**Computed work function, mean nearest-neighbour distance and density of states near the Fermi level for films with (010) faces**

For this numerical experiment the work function, mean nearest-neighbour distance and density of states near the Fermi level of 7 films with (010) faces were calculated with PBE, using Quantum ESPRESSO 7.5, and the results are collected in the following table.

```
crystal	crystal structure	film	work function (eV)	mean nearest-neighbour distance (Å)	DOS within 0.2 eV of the Fermi level (states/eV per atom)
Ta2RuW2Mo(010)	–	14 Å, Ru at the surface	4.4	2.6807	0.7
W3SiGe5(010)	Fmm2	14.1 Å	4.4	2.5995	0.6
TiTaSiGe(010)	Cm	3.6 Å	4.0	2.5702	1.1
Al2Ni3Sb2(010)	Cm	5.9 Å	4.7	2.4805	0.6
Nb3CN2(010)	Immm	6.6 Å	3.3	2.1397	0.6
ZrTiNb2N4(010)	C2/m	6.3 Å	3.3	2.0599	0.6
ZrTi3N4(010)	C2/m	7.7 Å	2.9	2.0364	0.5
```

The work function spans a range from 2.9 eV for ZrTi3N4(010) up to 4.7 eV for Al2Ni3Sb2(010). As a rule, though not without exceptions, the crystals with a larger work function are also those with a larger mean nearest-neighbour distance. An exception to the trend appears when Al2Ni3Sb2(010) is compared with Ta2RuW2Mo(010). The work function of Al2Ni3Sb2(010), 4.7 eV, is larger than that of Ta2RuW2Mo(010), 4.4 eV, and still its mean nearest-neighbour distance is smaller, 2.4805 Å against 2.6807 Å. The mean work function amounts to 3.2 eV among the 3 crystals that contain nitrogen and to 4.4 eV among the remaining ones.